Listed below are 8 crystals of space group P4/mmm together with their volume per atom and density, as calculated with r2SCAN in GPAW. Only the mean atomic mass is not a calculated quantity here. It is determined by the chemical formula.

```json
[
  {"crystal": "InP", "volume per atom (Å³)": 21.48, "mean atomic mass (u)": 72.9, "density (g/cm³)": 5.64},
  {"crystal": "CaIn2Sn", "volume per atom (Å³)": 26.00, "mean atomic mass (u)": 97.1, "density (g/cm³)": 6.20},
  {"crystal": "InAs", "volume per atom (Å³)": 23.45, "mean atomic mass (u)": 94.9, "density (g/cm³)": 6.72},
  {"crystal": "InSb", "volume per atom (Å³)": 28.55, "mean atomic mass (u)": 118.3, "density (g/cm³)": 6.88},
  {"crystal": "HfSiO4", "volume per atom (Å³)": 9.45, "mean atomic mass (u)": 45.1, "density (g/cm³)": 7.93},
  {"crystal": "CaTl2Sn", "volume per atom (Å³)": 27.55, "mean atomic mass (u)": 141.9, "density (g/cm³)": 8.55},
  {"crystal": "NbCoRu2", "volume per atom (Å³)": 13.68, "mean atomic mass (u)": 88.5, "density (g/cm³)": 10.74},
  {"crystal": "TiTa", "volume per atom (Å³)": 17.61, "mean atomic mass (u)": 114.4, "density (g/cm³)": 10.79}
]
```

As a rule, crystals with a higher mean atomic mass also tend to have a larger volume per atom, though the tendency is not strict. Compare TiTa with InAs. Although TiTa has the higher mean atomic mass (114.4 u versus 94.9 u), its volume per atom of 17.61 Å³ is smaller than that of InAs, which is 23.45 Å³. The 4 crystals that contain indium have a mean volume per atom of 24.87 Å³, the others one of 17.07 Å³. The volume per atom is largest for InSb (28.55 Å³) and smallest for HfSiO4 (9.45 Å³). In the series InP 21.48 Å³, InAs 23.45 Å³, InSb 28.55 Å³, only one element changes, moving down a group of the periodic table, and the volume per atom rises at every step.